The table lists the calculated estimated Vickers hardness and minimum optical phonon frequency of 11 crystals that contain arsenic, obtained with PBEsol in the unnamed plane-wave code.

```
crystal     structure  estimated Vickers hardness (GPa)  min. optical phonon at Γ (cm⁻¹)
Al4SbAs2P         R3m                                 6                            46.80
Al2In3As5        Imm2                                 5                            46.94
Ga5AsP4            Cm                                 8                            75.06
GaInSbAs          R3m                                 4                            41.58
AlGaInAs3          Cm                                 5                            60.48
B6AsN5             Cm                                40                           182.33
Ga6AsN5          P31m                                13                           110.50
Al5AsP4           I-4                                 7                           134.12
AlInAs2           R3m                                 5                            53.02
In6Sb3AsP2       Pmm2                                 4                            30.76
AlGa3Sb3As         Cm                                 5                            43.53
```

Of the crystals listed, B6AsN5 has the highest minimum optical phonon frequency (182.33 cm⁻¹) and In6Sb3AsP2 the lowest minimum optical phonon frequency (30.76 cm⁻¹). A higher minimum optical phonon frequency tends to go with a higher estimated Vickers hardness. Although the minimum optical phonon frequency of AlGaInAs3 is higher than that of Al4SbAs2P (60.48 cm⁻¹ against 46.80 cm⁻¹), its estimated Vickers hardness is lower (5 GPa against 6 GPa). Averaged over the 4 crystals that contain antimony, the minimum optical phonon frequency is 40.67 cm⁻¹, compared with 94.64 cm⁻¹ for the rest.